Transverse speed of sound, density, elastic constant C44 and elastic constant C13 in a set of crystals that contain vanadium

In this example we look at 8 crystals that contain vanadium. For each of them the table gives the transverse speed of sound, density, elastic constant C44 and elastic constant C13, all calculated with PET-OMat-S using UPET.

```
crystal           transverse speed of sound (km/s)  density (g/cm³)  C44 (GPa)  C13 (GPa)
VBO3 (R-3c)                                    4.5            3.877      68.49      124.7
VGaCu2Se4 (I-4)                                1.9            5.202      25.85       54.2
TaV2C3 (P-62c)                                 4.1            8.782     110.63      160.8
ZrV6N7 (R-3)                                   2.5            6.268      18.43      181.9
VTlC2 (R3m)                                    2.4            7.812      40.98       56.0
VSbC2 (P6_3mc)                                 2.6            5.703      27.01       66.9
ZrVWC2 (R3m)                                   3.5            9.458     103.92      146.2
YV3Mn3Ge6 (P6mm)                               3.7            7.154      93.10       70.1
```

As a rule of thumb for this table, a higher elastic constant C44 mostly comes with a higher transverse speed of sound, even if not every pair of crystals follows it. Not every pair follows the trend, however. ZrVWC2 has a higher elastic constant C44 than VBO3, with 103.92 GPa compared with 68.49 GPa, but its transverse speed of sound of 3.5 km/s is lower than the 4.5 km/s of VBO3. Of all the crystals listed, TaV2C3 has the highest elastic constant C44 (110.63 GPa) and ZrV6N7 the lowest (18.43 GPa).

These results do not tell us whether all of the crystals can really be made. Some of them have so far appeared only in calculations.